I calculated the bulk modulus and volume per atom for 11 crystals that contain titanium with SevenNet-0, using SevenNet, and put the results in the table below.

| crystal | structure | bulk modulus (GPa) | volume per atom (Å³) |
|---|---|---|---|
| Ti4MoCN4 | Imm2 | 278.98 | 9.8 |
| TiMnO4 | Cmmm | 188.63 | 10.2 |
| HfTiSi4 | P2/c | 136.99 | 15.1 |
| TiTaO4 | P2_1/c | 197.46 | 11.5 |
| Ti3Co2NiSi2Ge | Pm | 164.48 | 13.3 |
| Ti2NbAl5Co4 | Pm | 143.34 | 13.8 |
| Ti3NbMn4 | Fmmm | 217.44 | 13.6 |
| KTiTlF6 | P3m1 | 24.39 | 16.7 |
| HfTiO | P2/c | 230.52 | 13.6 |
| TiCrB3 | Cmcm | 225.96 | 8.7 |
| HfTiW2Si4 | Pm | 159.00 | 15.1 |

Broadly, the crystals with a higher bulk modulus are the ones with a smaller volume per atom, though there are exceptions. A case that breaks the pattern is HfTiO. Its bulk modulus is higher than that of TiMnO4 (230.52 GPa vs. 188.63 GPa), and still its volume per atom is larger, 13.6 Å³ against 10.2 Å³ for TiMnO4. Ti4MoCN4 has the highest bulk modulus in the table (278.98 GPa), and KTiTlF6 has the lowest bulk modulus (24.39 GPa).